Density, formation energy and volume per atom of crystals that contain hafnium

For 10 crystals that contain hafnium I calculated the density, formation energy and volume per atom with MACE-MPA-0, using MACE, and collected the results below. Mean atomic mass comes from the formula alone, not from the calculations.

```
crystal,structure,density (g/cm³),formation energy (eV/atom),mean atomic mass (u),volume per atom (Å³)
LuHf2TaO8,I-4,10.11,-3.54,70.07,11.514
Hf4Si2GeSnO16,P-4m2,7.09,-2.99,50.73,11.875
HfSi5C6,Pm,4.73,-0.10,32.58,11.449
Hf2TiNbN4,Pmmm,10.41,-1.59,69.22,11.044
Li2HfO3,C2/m,6.47,-2.93,40.06,10.283
HfWB2,Amm2,13.92,-0.69,95.99,11.447
ZrHf2Nb2N5,Imm2,10.09,-1.49,70.41,11.583
HfTa3C2N2,P3m1,14.10,-0.76,96.67,11.389
CaHfTiPbO6,P-42c,7.35,-2.97,56.96,12.868
SrHfTi2O6,R32,6.47,-3.08,45.78,11.756
```

- As a rule, though with exceptions, the mean atomic mass is higher where the density is higher.
- This does not hold for Hf2TiNbN4 and ZrHf2Nb2N5, though: the density of Hf2TiNbN4 is higher (10.41 g/cm³ compared with 10.09 g/cm³), yet its mean atomic mass is lower than that of ZrHf2Nb2N5 (69.22 u compared with 70.41 u).
- The atoms of ZrHf2Nb2N5 take up more room than those of Hf2TiNbN4 (11.583 Å³ against 11.044 Å³ per atom). That alone makes ZrHf2Nb2N5 the less dense crystal, even though its atoms are heavier, because density is mean atomic mass over volume per atom.